**Calculated work function, surface energy and density of states near the Fermi level for films with (111) faces**

For 10 films with (111) faces, the table gives the work function, surface energy and density of states near the Fermi level as calculated with r2SCAN in VASP.

<table>
<tr><th>crystal</th><th>crystal structure</th><th>film</th><th>work function (eV)</th><th>surface energy (J/m²)</th><th>DOS within 0.2 eV of the Fermi level (states/eV per atom)</th></tr>
<tr><td>TiAl3(111)</td><td>Cu3Au type</td><td>11.4 Å</td><td>4.479</td><td>1.087</td><td>0.342</td></tr>
<tr><td>Al(111)</td><td>fcc</td><td>14.0 Å</td><td>4.048</td><td>0.940</td><td>0.425</td></tr>
<tr><td>Ni2Si(111)</td><td>antifluorite</td><td>9.1 Å</td><td>4.638</td><td>1.549</td><td>0.464</td></tr>
<tr><td>IrSi2(111)</td><td>fluorite</td><td>9.8 Å</td><td>5.221</td><td>1.182</td><td>0.550</td></tr>
<tr><td>CdPt3(111)</td><td>Cu3Au type</td><td>11.5 Å</td><td>4.987</td><td>1.346</td><td>0.945</td></tr>
<tr><td>FeCo3(111)</td><td>Cu3Au type</td><td>4.0 Å</td><td>4.826</td><td>2.399</td><td>0.959</td></tr>
<tr><td>TaRu3(111)</td><td>Cu3Au type</td><td>4.5 Å</td><td>4.703</td><td>2.420</td><td>1.121</td></tr>
<tr><td>Sc6In2O(111)</td><td>Fm-3m</td><td>20.5 Å</td><td>3.899</td><td>1.292</td><td>1.173</td></tr>
<tr><td>SrCa3(111)</td><td>Cu3Au type</td><td>6.4 Å</td><td>2.865</td><td>0.454</td><td>1.474</td></tr>
<tr><td>Sr(111)</td><td>bcc</td><td>8.1 Å</td><td>2.488</td><td>0.468</td><td>1.567</td></tr>
</table>

The work function ranges from 2.488 eV for Sr(111) to 5.221 eV for IrSi2(111). On the whole, the work function is larger where the surface energy is higher. The tendency does not hold for Ni2Si(111) and IrSi2(111): Ni2Si(111) has the higher surface energy, 1.549 J/m² against 1.182 J/m², but a smaller work function, 4.638 eV against 5.221 eV.